# Values of mean nearest-neighbour distance, density and minimum direct gap for a set of crystals that contain oxygen

For 13 crystals that contain oxygen, I calculated the mean nearest-neighbour distance, density and minimum direct gap with LDA in VASP 6.6.1, and the results are in the table below.

```
crystal	structure	mean nearest-neighbour distance (Å)	density (g/cm³)	minimum direct gap (eV)
AlPO4	P3_121	1.563	2.7	5.8
ZrSiO4	Amm2	1.696	2.2	4.8
BaHf2PbO6	Amm2	2.144	9.6	3.9
SiGeN2O	Cm	1.702	3.8	3.7
La3ScO6	P3m1	2.278	6.5	3.4
Ba2TiSnO6	P4mm	2.121	6.8	3.1
SrCaZrTiO6	I-4	2.060	5.0	2.9
ThO2	I4_1/amd	2.280	7.6	2.8
Ta2O5	Pmmn	1.925	7.7	2.7
Ca2TaAlO6	P4/mmm	2.015	5.7	2.2
AlIn3O6	R-3	2.017	6.8	1.9
TaNbO5	I4mm	1.894	4.5	1.2
MgZn4O5	I-4m2	1.950	5.3	1.1
```

Crystals with a larger mean nearest-neighbour distance mostly have a higher density as well, though not in every case. Against this, La3ScO6 has a larger mean nearest-neighbour distance than Ta2O5 (2.278 Å against 1.925 Å), while its density is lower: 6.5 g/cm³ against 7.7 g/cm³. Another case is SrCaZrTiO6, which has a larger mean nearest-neighbour distance than Ca2TaAlO6 (2.060 Å vs. 2.015 Å) and still ends up with a lower density: 5.0 g/cm³, compared with 5.7 g/cm³ for Ca2TaAlO6. Looking at density, BaHf2PbO6 comes out highest at 9.6 g/cm³ and ZrSiO4 lowest at 2.2 g/cm³.

Compared with measurements, volumes from LDA are usually slightly too small, and the densities correspondingly slightly too large. These results don't settle which of the crystals can be made. A few of them exist only on paper.